For 11 crystals that contain zinc, we report the effective electron mass and band gap as obtained from calculations with WC, run in FLEUR MaX-R8.1. The geometries come from an earlier relaxation with PBEsol and were kept as they were for the present calculations. The column with the mean atomic mass is taken from the formula of each crystal rather than from the calculations.

```
crystal             mean atomic mass (u)  electron mass (mₑ)  band gap (eV)
MgZnFeH6 (F-43m)                   16.84                 0.9           1.96
K2MgZnF6 (Fm-3m)                   28.19                 0.5           5.64
ZrZnAl2N4 (Pm)                     33.32                 0.3           2.43
MgZnO2 (R3m)                       30.42                 0.2           1.62
ZnCdGe2O6 (R3)                     41.90                 0.2           1.91
ZnAl2SnN4 (Pm)                     36.76                 0.2           0.78
MgZn3Se2S2 (P3m1)                  55.31                 0.1           1.66
MgZnSe2 (P-4m2)                    61.91                 0.1           1.71
ZnCdSeS (R3m)                      72.21                 0.1           1.03
ZnTe (zinc blende)                 96.49                 0.1           1.20
ZnCdTeSe (Pmm2)                    96.09                 0.1           0.49
```

As a rule, though not without exceptions, the crystals whose effective electron mass is larger are also those whose band gap is larger. Set against MgZn3Se2S2, ZnAl2SnN4 breaks the pattern: with 0.2 mₑ its effective electron mass is larger than the 0.1 mₑ of MgZn3Se2S2, but with 0.78 eV its band gap is smaller than the 1.66 eV of MgZn3Se2S2. Averaged over the 5 crystals that contain magnesium, the band gap is 2.52 eV. For the remaining crystals the mean is 1.31 eV.

As is usual for WC, the calculated band gaps tend to fall below the measured ones.